### Volume per atom, maximum atomic spin moment and formation energy of crystals that contain silver from calculation

The volume per atom, maximum atomic spin moment and formation energy in this table belong to 8 crystals that contain silver and result from calculations with PBE+U in VASP. The mean atomic mass is not a result of the calculations. It follows directly from the formula.

| crystal | structure | mean atomic mass (u) | volume per atom (Å³) | max. spin moment of an atom (μB) | formation energy (eV/atom) |
|---|---|---|---|---|---|
| Ti4Cr2Ag3O13 | C2/m | 37.59 | 11.9 | 2.8 | -2.47 |
| TiMnAgO4 | Pnma | 39.24 | 12.4 | 3.9 | -2.21 |
| V2CrAg3O6 | C2/m | 47.79 | 12.8 | 2.9 | -1.74 |
| NbMn3AgO6 | R-3c | 41.96 | 12.9 | 4.6 | -1.93 |
| Na4Co3Ag2O6 | C2/c | 38.70 | 13.4 | 2.6 | -1.16 |
| Na3NiAg2O4 | Pmn2_1 | 40.74 | 14.2 | 2.0 | -0.98 |
| Eu2Al5Ag5 | Pmmm | 81.52 | 20.5 | 6.7 | -0.29 |
| Eu3Ag2Pd4Sb5 | Pmmn | 121.86 | 24.0 | 6.7 | -0.67 |

Eu2Al5Ag5 has the highest formation energy in the table, -0.29 eV/atom, and Ti4Cr2Ag3O13 has the lowest, -2.47 eV/atom. Sort the table by formation energy, and the volume per atom mostly increases along with it. V2CrAg3O6 does not fit this tendency: its formation energy is higher than that of NbMn3AgO6 (-1.74 eV/atom against -1.93 eV/atom), yet its volume per atom is smaller, 12.8 Å³ against 12.9 Å³.